Here we compare 14 point defects in crystals that contain zinc in terms of their substitution energy and distance to the site's neighbours. The values were computed with SevenNet-l3i5, using SevenNet.

| crystal | crystal structure | defect | substitution energy (eV) | mean distance to neighbours (Å) |
|---|---|---|---|---|
| Mg4ZnO5 | R-3m | H-doped, cell of 40 atoms | 4.91 | 2.1484 |
| MgZn5O6 | P3m1 | N-doped, cell of 36 atoms | 4.16 | 1.9644 |
| MgZnO2 | R-3m | Cl-doped, cell of 28 atoms | 4.04 | 2.3967 |
| ZnO | P4_2/mnm | P-doped, cell of 32 atoms | 3.90 | 2.2639 |
| CdZnS2 | P3m1 | Sb-doped, cell of 32 atoms | 1.90 | 2.6636 |
| ZnS | zinc blende | Ni-doped, cell of 32 atoms | 1.65 | 2.2750 |
| Zn3CdSeS3 | R3m | Bi-doped, cell of 32 atoms | 1.43 | 2.7476 |
| ZnTe | zinc blende | Mn-doped, cell of 32 atoms | 0.66 | 2.7379 |
| ZnGeAs2 | I-42d | Cd-doped, cell of 32 atoms | 0.38 | 2.6318 |
| NaZnAs | P4/nmm | Ga-doped, cell of 24 atoms | 0.20 | 2.6006 |
| LiZnN | half-Heusler | Mg-doped, cell of 48 atoms | 0.06 | 2.1392 |
| Zn2CdSeS2 | P3m1 | Li-doped, cell of 24 atoms | -0.71 | 2.4366 |
| ZnCuO2 | P3m1 | F-doped, cell of 36 atoms | -1.43 | 2.2626 |
| MgZnSn2O6 | R3 | Al-doped, cell of 40 atoms | -2.50 | 1.9407 |

The distance to the site's neighbours does not follow the substitution energy in any recognisable way across this set. Here the defects carry no charge, and their energies assume that atoms are exchanged with the pure elements.